The band gap and surface energy of 10 films that contain oxygen were obtained from PBEsol calculations run in GPAW, and the results are tabulated here.

```
crystal	crystal structure	film	band gap (eV)	surface energy (J/m²)
ZrO2(010)	Pnma	8.0 Å	4.629	0.611
La2MgTiO6(010)	P2_1/c	5.6 Å	3.333	1.128
HfGeO4(100)	I-4m2	3.8 Å	3.227	0.872
Sc2O3(10-11)	R-3c	4.4 Å	3.022	1.473
AlNO4(100)	P2_1	7.8 Å	2.241	-0.662
GeO2(10-11)	P3_121	6.9 Å	1.711	1.198
Pb2O3(010)	Cmcm	5.5 Å	1.635	0.349
MoO2(100)	P4_2/mnm	4.6 Å	0.000	1.330
SbO2(001)	C2/c	14.3 Å	0.000	1.595
NaO2(010)	Pnnm	8.3 Å	0.000	0.356
```

No clear relation between the band gap and the surface energy was seen in this table.